## Calculated defect formation energy, maximum shift of a host atom and outward shift of the neighbours of silicon vacancies

This table summarizes calculated values of defect formation energy, maximum shift of a host atom and outward shift of the neighbours for 17 silicon vacancies. Each value comes from PBEsol, as implemented in the unnamed code.

| crystal | crystal structure | defect | defect formation energy (eV) | max. shift of a host atom (Å) | mean outward shift of neighbours (Å) |
|---|---|---|---|---|---|
| CoNiIrSi6 | Imm2 | Si vacancy (next to 1 Co, 1 Ir, 2 Ni and 6 Si), cell of 35 atoms | 2.270 | 0.131 | -0.021 |
| SiC | P6_3mc | Si vacancy (site 1 of 3), cell of 47 atoms | 7.226 | 0.321 | 0.263 |
| Si2Ge | P3m1 | Si vacancy (site 8 of 8), cell of 47 atoms | 2.299 | 0.381 | -0.145 |
| Si5Ge5Pb2 | P3m1 | Si vacancy (site 3 of 5), cell of 35 atoms | 2.800 | 1.421 | -0.436 |
| Si4Sn3C3 | R3m | Si vacancy (next to 3 Si), cell of 29 atoms | 0.936 | 0.511 | -0.497 |
| W4Si5Ge3 | Amm2 | Si vacancy (next to 1 Ge, 4 Si and 5 W), cell of 23 atoms | 2.707 | 0.188 | -0.039 |
| NbSi3C4 | P3m1 | Si vacancy (site 3 of 3), cell of 31 atoms | 6.196 | 0.502 | 0.295 |
| ZrSi | Pnma | Si vacancy, cell of 31 atoms | 3.162 | 0.082 | -0.015 |
| V3Si | Pm-3n | Si vacancy, cell of 31 atoms | 5.272 | 0.034 | 0.029 |
| Co3NiSi3Ge | R3 | Si vacancy, cell of 31 atoms | 1.440 | 0.142 | -0.013 |
| Ta2W2Si7Ge | Cm | Si vacancy (site 4 of 7), cell of 35 atoms | 2.847 | 0.182 | -0.017 |
| Si2C3 | R3m | Si vacancy (site 1 of 4), cell of 39 atoms | 6.006 | 0.119 | 0.118 |
| ZrHfTi2Si8 | Amm2 | Si vacancy (site 6 of 6), cell of 35 atoms | 1.684 | 0.092 | -0.027 |
| CoNiSi2 | Pmn2_1 | Si vacancy (site 2 of 2), −1.5% biaxial strain in the (100) plane, cell of 31 atoms | 3.580 | 0.106 | -0.018 |
| Ti3NbSi4 | Pmmm | Si vacancy (next to 4 Si and 8 Ti), cell of 31 atoms | 2.299 | 0.213 | -0.029 |
| Si4GeC2 | R3m | Si vacancy (site 4 of 8), cell of 41 atoms | -0.858 | 0.456 | -0.032 |
| TiNbSi4 | Amm2 | Si vacancy (site 2 of 4), cell of 29 atoms | 0.078 | 0.264 | -0.058 |

A higher defect formation energy generally goes along with a larger outward shift of the neighbours in this set. Among the departures from this tendency is the Si vacancy in Si5Ge5Pb2. Its defect formation energy of 2.800 eV exceeds the 1.440 eV of the Si vacancy in Co3NiSi3Ge, whereas its outward shift of the neighbours (-0.436 Å) is smaller than the -0.013 Å found for the Si vacancy in Co3NiSi3Ge. The comparison of the Si vacancy in Si2Ge with the Si vacancy in Si4GeC2 gives a further case of this kind. With a defect formation energy of 2.299 eV, the Si vacancy in Si2Ge lies above the Si vacancy in Si4GeC2 at -0.858 eV, and still its outward shift of the neighbours (-0.145 Å) is smaller than that of the Si vacancy in Si4GeC2 (-0.032 Å). The defect energies are for neutral defects, with atoms exchanged with the pure elements.